The table lists the ionisation energy and mean nearest-neighbour distance of 13 films with (110) faces, as calculated with WC in SIESTA.

```
crystal       crystal structure    film  ionisation energy (eV)  mean nearest-neighbour distance (Å)
NbBO4(110)             I4_1/amd   4.4 Å                   7.697                               1.5875
FeN(110)            zinc blende   6.0 Å                   5.040                               1.7640
Sr2SnO4(110)               Cmce  13.0 Å                   5.020                               2.1592
GaAs(110)           zinc blende  16.1 Å                   4.833                               2.4609
K2IBr(110)               P4/mmm   8.9 Å                   4.968                               3.4318
SnS(110)                   Pnma   3.8 Å                   5.083                               2.6540
GaCuSe2(110)              I-42d   5.9 Å                   5.346                               2.3931
CdCN2(110)                I-42d  10.3 Å                   5.915                               1.4744
SrTe(110)             rock salt   4.8 Å                   4.396                               3.1450
TlCuSe2(110)              I-42d   6.2 Å                   5.145                               2.4412
ZnF2(110)                rutile  10.0 Å                   8.250                               1.9920
SnS2(110)                 I-42d   7.8 Å                   6.366                               2.3708
BaSrO2(110)              P4/mmm   5.4 Å                   2.345                               2.4436
```

Of all crystals in the table, CdCN2(110) has the smallest mean nearest-neighbour distance (1.4744 Å) and K2IBr(110) the largest (3.4318 Å). When the crystals are compared by mean nearest-neighbour distance, those with the larger values are mostly found to have a lower ionisation energy. This does not hold for every pair. K2IBr(110) has a larger mean nearest-neighbour distance than BaSrO2(110) (3.4318 Å against 2.4436 Å), but a higher ionisation energy (4.968 eV against 2.345 eV).